# Computed surface energy, work function and density of states near the Fermi level for films with (110) faces that contain platinum

This entry records the surface energy, work function and density of states near the Fermi level of 10 films with (110) faces that contain platinum. The values came from PBEsol calculations run in GPAW.

\begin{tabular}{lrrrrr}
\hline
crystal & crystal structure & film & surface energy (J/m²) & work function (eV) & DOS within 0.2 eV of the Fermi level (states/eV per atom) \\
\hline
PtRh(110) & P4/mmm & 7.7 Å & 2.46 & 5.475 & 1.6 \\
PtRu(110) & P4/mmm & 11.4 Å & 2.79 & 5.375 & 1.4 \\
Ni3Pt(110) & P4/mmm & 3.7 Å & 2.43 & 5.373 & 1.7 \\
Fe2PdPt(110) & Pmmm & 8.7 Å & 2.05 & 5.020 & 0.9 \\
Al3NiCuPt(110) & P4mm & 4.2 Å & 1.39 & 4.848 & 0.5 \\
AlPt(110) & CsCl type & 10.8 Å & 1.19 & 4.827 & 0.4 \\
GaInPt(110) & half-Heusler & 10.9 Å & 1.03 & 4.463 & 0.5 \\
YCdPt(110) & I4mm & 10.3 Å & 1.01 & 3.845 & 0.5 \\
Sc2ZnPt(110) & Heusler & 6.9 Å & 1.41 & 3.738 & 0.9 \\
Li2GaPt(110) & F-43m & 6.3 Å & 1.09 & 3.736 & 0.4 \\
\hline
\end{tabular}

PtRh(110) came out with the largest work function (5.475 eV), while Li2GaPt(110) had the smallest work function (3.736 eV). Crystals with a larger work function mostly had a higher surface energy as well.

One case ran the other way: AlPt(110), with the larger work function (4.827 eV against 3.738 eV for Sc2ZnPt(110)), had a surface energy of 1.19 J/m², lower than the 1.41 J/m² of Sc2ZnPt(110). The comparison of YCdPt(110) with Li2GaPt(110) likewise gave an exception. With 3.845 eV, YCdPt(110) had the larger work function (3.736 eV for Li2GaPt(110)), but its surface energy (1.01 J/m²) was lower than that of Li2GaPt(110) (1.09 J/m²).